Calculated formation energy and net spin moment per atom of crystals of space group Pmn2_1 that contain oxygen

In this example, 8 crystals of space group Pmn2_1 that contain oxygen are compared. Their formation energy and net spin moment per atom were calculated with PBEsol, using VASP 6.6.1. Unlike the other values, the mean atomic mass is not a calculated result. It is taken from the formula.

| crystal | mean atomic mass (u) | formation energy (eV/atom) | net moment per atom (μB) |
|---|---|---|---|
| HfVO4 | 48.9 | -2.97 | 0.17 |
| NbCrO4 | 34.8 | -2.31 | 0.50 |
| TiMnO4 | 27.8 | -2.40 | 0.50 |
| CuSO4 | 26.6 | -1.10 | 0.09 |
| TaCrO4 | 49.5 | -2.38 | 0.50 |
| TaVO4 | 49.3 | -2.66 | 0.32 |
| VCrO4 | 27.8 | -2.18 | 0.50 |
| MgCuO2 | 30.0 | -1.54 | 0.19 |

From these values, no clear connection between mean atomic mass and net spin moment per atom can be drawn. A mean net spin moment per atom of 0.50 μB is found for the 3 crystals that contain chromium, and one of 0.25 μB for all the others. TaCrO4 and TaVO4 have nearly the same mean atomic mass, 49.5 u and 49.3 u, but clearly different values of net spin moment per atom: 0.50 μB for TaCrO4 and 0.32 μB for TaVO4.